# Films that contain copper: calculated mean nearest-neighbour distance and surface energy

Using SevenNet at the SevenNet-l3i5 level, we have calculated the mean nearest-neighbour distance and surface energy of 13 films that contain copper. The results are collected in the table below.

| crystal | crystal structure | film | mean nearest-neighbour distance (Å) | surface energy (J/m²) |
|---|---|---|---|---|
| AlCuO2(11-20) | P6_3/mmc | 5.7 Å | 1.82 | 1.149 |
| AlGaCu2O4(11-20) | P-3m1 | 5.8 Å | 1.84 | 0.923 |
| ScCu2IN2(100) | I-4m2 | 4.0 Å | 2.07 | 0.177 |
| AlCoCu(110) | half-Heusler | 5.9 Å | 2.34 | 1.304 |
| MnAlCoCu(110) | P4mm | 4.2 Å | 2.39 | 1.449 |
| CuSe2(100) | Pnnm | 9.9 Å | 2.41 | 0.213 |
| Al3NiCu(11-20) | P3m1 | 8.2 Å | 2.44 | 1.326 |
| Ni2Cu2Ru(001) | C2/m | 8.1 Å | 2.45 | 1.822 |
| FeCu3(110) | P4/mmm | 7.2 Å | 2.49 | 1.674 |
| Al2Cu(101) | I4/mcm | 11.3 Å | 2.51 | 1.055 |
| HfTiCuRu(110) | P4mm | 8.8 Å | 2.60 | 1.457 |
| NaCuSe(100) | P4/nmm | 10.1 Å | 2.61 | 0.290 |
| Cu3AuSn4(10-10) | P-3m1 | 3.6 Å | 2.61 | 0.435 |

The data provide no clear evidence of a correlation between the mean nearest-neighbour distance and the surface energy. The mean nearest-neighbour distance of HfTiCuRu(110) (2.60 Å) is very close to that of Cu3AuSn4(10-10) (2.61 Å), whereas their surface energies are distinctly different, at 1.457 J/m² and 0.435 J/m² respectively.